Computed densities of crystals of space group P6_3/mmc that contain nitrogen

We calculated densities for 11 crystals of space group P6_3/mmc that contain nitrogen. The method was PBE. The program was VASP 6.6.1. The results are listed below. The mean atomic mass follows directly from the formula of each crystal.

| crystal | mean atomic mass (u) | density (g/cm³) |
|---|---|---|
| SiN2 | 18.70 | 2.7 |
| N | 14.01 | 0.8 |
| Hf3N | 137.37 | 13.1 |
| ZnGeN | 50.67 | 6.3 |
| C3N | 12.51 | 3.4 |
| Ni2N | 43.80 | 7.7 |
| YN | 51.46 | 5.0 |
| GdN | 85.63 | 7.8 |
| Zr2AlN3 | 41.91 | 6.2 |
| NbSiN3 | 32.60 | 4.8 |
| Ge2N | 53.09 | 6.1 |

The mean atomic masses mostly follow the densities. A crystal with a higher density usually has a higher mean atomic mass. Compare Ni2N with Ge2N. The density of Ni2N, 7.7 g/cm³, is higher than the 6.1 g/cm³ of Ge2N. The mean atomic mass of Ni2N, 43.80 u, is lower than the 53.09 u of Ge2N. This goes against the tendency. Ge2N is less dense than Ni2N despite heavier atoms. The reason is volume. Each atom of Ge2N occupies 14.5 Å³, and each atom of Ni2N occupies 9.5 Å³. Zr2AlN3 and YN are a further exception. Zr2AlN3 has the higher density, at 6.2 g/cm³ against 5.0 g/cm³. Its mean atomic mass is still lower, at 41.91 u against 51.46 u. The larger volume per atom of YN accounts for its lower density. That volume is 17.2 Å³. The value for Zr2AlN3 is 11.2 Å³. This more than offsets the heavier atoms of YN. The density ranges from 0.8 g/cm³ for N to 13.1 g/cm³ for Hf3N.